## Computed maximum shift of a host atom, defect formation energy and outward shift of the neighbours of germanium vacancies

The following table covers 18 germanium vacancies. It shows their calculated maximum shift of a host atom, defect formation energy and outward shift of the neighbours, obtained with SevenNet-0 in SevenNet.

\begin{tabular}{lrrrrr}
\hline
crystal & crystal structure & defect & max. shift of a host atom (Å) & defect formation energy (eV) & mean outward shift of neighbours (Å) \\
\hline
SiGe7 & Amm2 & Ge vacancy (site 1 of 5), cell of 31 atoms & 0.382 & 1.694 & -0.295 \\
Ge & P6\_3/mmc & Ge vacancy (site 2 of 2), cell of 31 atoms & 0.334 & 1.081 & -0.295 \\
SiGe3Sn2 & P3m1 & Ge vacancy (next to 1 Ge and 3 Si), cell of 23 atoms & 2.095 & 0.629 & -0.591 \\
SiGe2Sn & R3m & Ge vacancy (next to 1 Si and 3 Sn), cell of 27 atoms & 0.462 & 0.526 & -0.412 \\
SiGe3 & P3m1 & Ge vacancy (site 5 of 9), cell of 35 atoms & 2.130 & 1.355 & -0.603 \\
Ge3N4 & P31c & Ge vacancy (site 2 of 2), cell of 27 atoms & 0.265 & 8.318 & -0.029 \\
Si3Ge2 & R3m & Ge vacancy (site 3 of 4), cell of 29 atoms & 0.345 & 2.281 & -0.266 \\
Si2Ge3Sn & I-4m2 & Ge vacancy (next to 4 Si), cell of 53 atoms & 0.394 & 2.315 & -0.385 \\
SiGe5Sn2 & P3m1 & Ge vacancy (site 1 of 5), −2.4\% biaxial strain in the (0001) plane, cell of 31 atoms & 2.065 & 0.259 & -0.610 \\
Ti2Pt2SiGe & R3m & Ge vacancy, cell of 23 atoms & 0.057 & 2.086 & -0.013 \\
SiGe & Imm2 & Ge vacancy (next to 3 Ge and 1 Si), cell of 31 atoms & 0.325 & 1.695 & -0.261 \\
Si4Ge4SnC & Cm & Ge vacancy (site 4 of 4), cell of 29 atoms & 0.972 & 1.281 & -0.545 \\
Ge3Sn & P6\_3mc & Ge vacancy (next to 4 Ge), cell of 31 atoms & 2.076 & 0.692 & -0.596 \\
SiGe3O8 & C2/m & Ge vacancy (site 1 of 2), cell of 47 atoms & 0.160 & 11.534 & 0.066 \\
Si7Ge & P-43m & Ge vacancy, cell of 31 atoms & 0.238 & 2.345 & -0.238 \\
Si11Ge & P3m1 & Ge vacancy, cell of 47 atoms & 0.263 & 2.361 & -0.244 \\
SiGe7Sn2 & Cm & Ge vacancy (site 7 of 7), cell of 29 atoms & 0.361 & 1.436 & -0.321 \\
MoSiGe & I4mm & Ge vacancy, cell of 26 atoms & 0.218 & 0.629 & -0.025 \\
\hline
\end{tabular}

The outward shift of the neighbours is largest for the Ge vacancy in SiGe3O8 (0.066 Å) and smallest for the Ge vacancy in SiGe5Sn2 (-0.610 Å). The maximum shift of a host atom and the outward shift of the neighbours tend to move in opposite directions. A crystal with a larger maximum shift of a host atom usually has a smaller outward shift of the neighbours. The Ge vacancy in SiGe3Sn2 and the Ge vacancy in SiGe5Sn2 go against this tendency. The Ge vacancy in SiGe3Sn2 has the larger maximum shift of a host atom of the two (2.095 Å and 2.065 Å), but its outward shift of the neighbours of -0.591 Å is larger than that of the Ge vacancy in SiGe5Sn2, which is -0.610 Å. Averaged over the 7 crystals that contain tin, the outward shift of the neighbours is -0.494 Å. Averaged over all other crystals, it is -0.200 Å.